For 18 crystals that contain zinc, the minimum direct gaps were calculated with WC in FLEUR, and the results are collected below. Before these calculations, the structures were relaxed with r2SCAN, which is not the method used for the values themselves. Only the mean atomic mass is not a calculated result. It is obtained from the formula.

```
crystal         structure  minimum direct gap (eV)  mean atomic mass (u)
ZnBiAsSe              R3m                     0.58                107.06
ZnTe             wurtzite                     1.12                 96.49
Zn2Cd2Te2SeS         Pmm2                     0.38                 90.23
ZnSe          zinc blende                     1.13                 72.18
ZnCd2S3             I-4m2                     1.13                 64.40
Zn3CdSeS3            P3m1                     1.22                 60.46
Zn2Ge2AsP3             C2                     1.00                 55.48
Sr2ZnN2            I4/mmm                     0.75                 53.73
Zn5SeS4             I-4m2                     1.72                 53.41
Sr2ZnWO6             I4/m                     3.28                 52.05
ZnS                   R3m                     2.02                 48.72
ZnGa2S4               I-4                     2.27                 47.58
Li2ZnSnS4              Pc                     2.18                 40.78
ZnO             rock salt                     2.22                 40.69
MgZn3O4                Cm                     1.26                 35.56
TiZnN2               P3m1                     1.35                 35.32
CaZnO2              P-4m2                     1.82                 34.36
MgZnO2              P-3m1                     1.94                 30.42
```

The minimum direct gap and the mean atomic mass largely run against each other: a larger minimum direct gap usually comes with a lower mean atomic mass. Not every pair fits, however. Compared with TiZnN2, Sr2ZnWO6 has the larger minimum direct gap, 3.28 eV against 1.35 eV, and still its mean atomic mass of 52.05 u is higher than the 35.32 u of TiZnN2. ZnGa2S4 and CaZnO2 also go against the tendency. With 2.27 eV for ZnGa2S4 and 1.82 eV for CaZnO2, ZnGa2S4 has the larger minimum direct gap, and yet its mean atomic mass of 47.58 u is higher than that of CaZnO2 at 34.36 u.